### Table of band gap and ionisation energy, films with (11-20) faces

This table covers 11 films with (11-20) faces. The columns give band gap and ionisation energy, calculated with r2SCAN in the unnamed code. These calculations start from structures relaxed with another method, PBEsol.

<table>
<tr><th>crystal</th><th>crystal structure</th><th>film</th><th>band gap (eV)</th><th>ionisation energy (eV)</th></tr>
<tr><td>ZnS(11-20)</td><td>P6_3mc</td><td>5.7 Å</td><td>3.223</td><td>6.397</td></tr>
<tr><td>AlGa4P2N3(11-20)</td><td>R3m</td><td>3.4 Å</td><td>2.674</td><td>5.953</td></tr>
<tr><td>MgZnO2(11-20)</td><td>P3m1</td><td>6.5 Å</td><td>2.568</td><td>5.859</td></tr>
<tr><td>Zn2CdHgS4(11-20)</td><td>P3m1</td><td>5.9 Å</td><td>2.406</td><td>6.216</td></tr>
<tr><td>SiGeSn(11-20)</td><td>P3m1</td><td>4.2 Å, H-capped</td><td>2.151</td><td>5.113</td></tr>
<tr><td>In4As2PN(11-20)</td><td>R3m</td><td>4.1 Å</td><td>1.877</td><td>5.567</td></tr>
<tr><td>GaIn2As3(11-20)</td><td>P3m1</td><td>4.2 Å</td><td>1.849</td><td>5.372</td></tr>
<tr><td>Ga4InAs5(11-20)</td><td>R3m</td><td>4.1 Å</td><td>1.834</td><td>5.430</td></tr>
<tr><td>Al4SbP3(11-20)</td><td>R3m</td><td>9.9 Å</td><td>0.557</td><td>5.162</td></tr>
<tr><td>SiGe2Pb(11-20)</td><td>P3m1</td><td>4.2 Å</td><td>0.489</td><td>5.009</td></tr>
<tr><td>InCuSe2(11-20)</td><td>R3m</td><td>6.1 Å</td><td>0.421</td><td>4.946</td></tr>
</table>

Crystals with a larger band gap mostly have a higher ionisation energy as well. Compare SiGeSn(11-20) and Ga4InAs5(11-20). For SiGeSn(11-20), the band gap is 2.151 eV, for Ga4InAs5(11-20) it is 1.834 eV. So the band gap of SiGeSn(11-20) is larger. But the ionisation energy of SiGeSn(11-20), 5.113 eV, is lower than that of Ga4InAs5(11-20), 5.430 eV. 3 crystals contain zinc. Their mean ionisation energy is 6.157 eV. For the others it is 5.319 eV.